### Table of density of states near the Fermi level and Fermi velocity: crystals that contain gallium

The table collects calculated density of states near the Fermi level and Fermi velocity for 15 crystals that contain gallium. The method was SCAN, and the program VASP. Unlike the other columns, the mean atomic mass was not calculated but taken from the formula.

\begin{tabular}{lrrrr}
\hline
crystal & structure & DOS within 0.2 eV of the Fermi level (states/eV per atom) & mean atomic mass (u) & mean Fermi velocity (×10⁵ m/s) \\
\hline
TaGa2 & P6/mmm & 0.49 & 107 & 4.7 \\
GaIn & CsCl type & 0.41 & 92 & 15.0 \\
GaInSe2 & P4/mmm & 0.37 & 86 & 8.6 \\
LiGa2Pt & Heusler & 0.24 & 85 & 10.5 \\
ZrGa3 & I4/mmm & 0.26 & 75 & 8.0 \\
AlGaRu2 & Heusler & 0.77 & 75 & 5.4 \\
Li2GaAu & F-43m & 0.28 & 70 & 11.0 \\
TiNbGa2 & Pmmm & 0.44 & 70 & 5.2 \\
GaNi & CsCl type & 0.41 & 64 & 7.2 \\
GaFe3 & Fm-3m & 0.99 & 59 & 2.8 \\
TiGa & P4/nmm & 0.86 & 59 & 2.7 \\
MgGa3 & Cu3Au type & 0.32 & 58 & 13.7 \\
AlGaCo2 & Heusler & 0.47 & 54 & 2.8 \\
AlGaNi2 & Heusler & 0.41 & 54 & 7.3 \\
Al2Ga & CdI2 type & 0.36 & 41 & 14.2 \\
\hline
\end{tabular}

Looking down the column for density of states near the Fermi level, we find the highest value for GaFe3 (0.99 states/eV per atom) and the lowest for LiGa2Pt (0.24 states/eV per atom). Crystals with a higher Fermi velocity mostly have a lower density of states near the Fermi level. Not every pair fits, however. For GaIn and ZrGa3 the Fermi velocity is 15.0 ×10⁵ m/s and 8.0 ×10⁵ m/s, and the density of states near the Fermi level is 0.41 states/eV per atom and 0.26 states/eV per atom, so the higher Fermi velocity here goes with the higher density of states near the Fermi level.